# Change in volume per atom and distance to the site's neighbours computed for gold-doped crystals

The table below gives the change in volume per atom and distance to the site's neighbours of 8 gold-doped crystals. All values come from PBEsol calculations carried out in VASP 6.6.1.

| crystal | crystal structure | defect | change in volume (%) | mean distance to neighbours (Å) |
|---|---|---|---|---|
| Al2Cu | P-3m1 | Au-doped, +2% biaxial strain in the (0001) plane, cell of 27 atoms | 0.682 | 2.777 |
| NiO | R-3m | Au-doped, cell of 28 atoms | 3.221 | 2.343 |
| Mg4ZnO5 | R-3m | Au-doped, cell of 40 atoms | 2.474 | 2.293 |
| Cr2CdSe4 | spinel | Au-doped, cell of 28 atoms | −1.477 | 2.536 |
| Ag2F | CdI2 type | Au-doped, cell of 27 atoms | 0.246 | 2.652 |
| HgTe | zinc blende | Au-doped, cell of 32 atoms | −1.325 | 2.690 |
| NiCO3 | R-3c | Au-doped, cell of 40 atoms | 3.947 | 2.259 |
| Al2CoO4 | spinel | Au-doped, cell of 28 atoms | 3.142 | 2.124 |

As a rule, though not without exception, the crystals with the larger distance to the site's neighbours show the smaller change in volume per atom. One exception concerns Au-doped Al2Cu and Au-doped Cr2CdSe4: Au-doped Al2Cu has the larger distance to the site's neighbours, 2.777 Å compared with 2.536 Å, but its change in volume per atom, 0.682 %, is larger than the −1.477 % of Au-doped Cr2CdSe4.

Among these crystals, Au-doped Al2Cu has the largest distance to the site's neighbours, 2.777 Å, and Au-doped Al2CoO4 the smallest, 2.124 Å. Averaged over the 4 crystals that contain oxygen, the distance to the site's neighbours is 2.255 Å. For the rest of the table it is 2.664 Å.